This entry recorded the change in volume per atom, substitution energy, distance to the site's neighbours and maximum gap near the Fermi level of 13 point defects in crystals that contain nitrogen. All values were calculated at the PBEsol level with VASP.

| crystal | crystal structure | defect | change in volume (%) | substitution energy (eV) | mean distance to neighbours (Å) | max. gap near the Fermi level (eV) |
|---|---|---|---|---|---|---|
| InAlN2 | R3m | Si-doped, cell of 28 atoms | −3.277 | −2.56 | 1.77 | 1.23 |
| Ge5SnN8 | R-3m | O-doped, cell of 28 atoms | 1.436 | −1.46 | 2.12 | 0.83 |
| ZnN2O6 | Pa-3 | As-doped, cell of 36 atoms | 3.518 | −1.14 | 1.66 | 2.46 |
| GaAl3N4 | Pm-3m | O-doped, cell of 32 atoms | 1.875 | −0.31 | 2.12 | 1.68 |
| NaPN2 | I-42d | Si-doped, cell of 32 atoms | 1.860 | 0.84 | 1.72 | 4.65 |
| SiGeSnN4 | Cc | In-doped, cell of 28 atoms | 0.849 | 1.42 | 2.05 | 1.44 |
| V3Ga3N8 | Pm | Si-doped, cell of 28 atoms | 1.701 | 1.58 | 1.85 | 0.35 |
| Sc2AlN3 | Cmc2_1 | B-doped, cell of 36 atoms | −0.291 | 1.93 | 1.77 | 1.01 |
| Ga2In3N5 | Cm | Pb-doped, cell of 30 atoms | 1.514 | 1.95 | 2.23 | 0.37 |
| GaB2N3 | Imm2 | S-doped, cell of 30 atoms | 4.928 | 4.42 | 1.93 | 2.00 |
| Al2Ga3N5 | Cm | Sn-doped, cell of 30 atoms | 3.606 | 4.81 | 2.09 | 1.99 |
| Ti3Si3N8 | P-6 | Sb-doped, cell of 28 atoms | 1.987 | 5.76 | 2.02 | 1.80 |
| BN | zinc blende | In-doped, cell of 54 atoms | 5.177 | 10.14 | 1.91 | 3.80 |

In-doped BN showed the largest change in volume per atom in the table (5.177 %), while the smallest change in volume per atom, −3.277 %, was found for Si-doped InAlN2. The table showed a tendency for crystals of larger maximum gap near the Fermi level to have a larger change in volume per atom. An exception was Si-doped InAlN2: its maximum gap near the Fermi level of 1.23 eV was larger than the 0.35 eV of Si-doped V3Ga3N8, yet its change in volume per atom, −3.277 %, was smaller than that of Si-doped V3Ga3N8, 1.701 %. The 4 crystals that contain aluminium had a mean change in volume per atom of 0.478 %, the others a mean of 2.552 %. Defect energies were calculated for neutral defects, with atoms exchanged with the pure elements.